# Computed Drude plasma energy and lattice parameter c across crystals of space group Cmcm

In this experiment the Drude plasma energy and lattice parameter c of 10 crystals of space group Cmcm were computed with PBEsol, and GPAW 26.7.0 was used for all runs. The table collects the results.

```json
[
  {"crystal": "FeB", "Drude plasma energy (eV)": 4.7, "c (Å)": 2.95},
  {"crystal": "VB", "Drude plasma energy (eV)": 4.1, "c (Å)": 2.95},
  {"crystal": "WB", "Drude plasma energy (eV)": 7.4, "c (Å)": 3.08},
  {"crystal": "CaGe", "Drude plasma energy (eV)": 3.2, "c (Å)": 3.99},
  {"crystal": "YSi", "Drude plasma energy (eV)": 3.7, "c (Å)": 3.80},
  {"crystal": "SrSi", "Drude plasma energy (eV)": 2.6, "c (Å)": 4.01},
  {"crystal": "NiB", "Drude plasma energy (eV)": 5.0, "c (Å)": 2.97},
  {"crystal": "MoB", "Drude plasma energy (eV)": 6.9, "c (Å)": 3.07},
  {"crystal": "ZrNi", "Drude plasma energy (eV)": 3.7, "c (Å)": 4.02},
  {"crystal": "TiNi", "Drude plasma energy (eV)": 2.8, "c (Å)": 3.97}
]
```

Crystals with a larger lattice parameter c tend to have a lower Drude plasma energy. Compare WB with VB: although WB has the larger lattice parameter c, 3.08 Å as opposed to 2.95 Å, its Drude plasma energy (7.4 eV) is higher than that of VB (4.1 eV). A further exception is ZrNi: its lattice parameter c of 4.02 Å is larger than that of TiNi (3.97 Å), yet its Drude plasma energy of 3.7 eV is higher than that of TiNi, which is 2.8 eV. Averaged over the 5 crystals that contain boron, the Drude plasma energy is 5.6 eV, and over the remaining ones it is 3.2 eV. Of all crystals in the table, WB has the highest Drude plasma energy, at 7.4 eV, and SrSi the lowest, at 2.6 eV.